Table of volume per atom and density for crystals of space group P4/mmm that contain oxygen

We use Quantum ESPRESSO to calculate, with revPBE, the volume per atom and density of 6 crystals of space group P4/mmm that contain oxygen. The table collects the results. The column of mean atomic mass needs no calculation. We read it off the formula.

```
crystal,volume per atom (Å³),density (g/cm³),mean atomic mass (u)
MgZnO2,10.12,4.992,30.42
Ca2TaAlO6,11.96,5.332,38.41
TaAlGe2O6,11.84,6.299,44.92
LaYGa2O6,11.85,6.490,46.33
TaAlSn2O6,12.46,7.217,54.13
Ba2TaAlO6,13.29,7.229,57.86
```

In this table, the order by mean atomic mass and the order by density agree completely.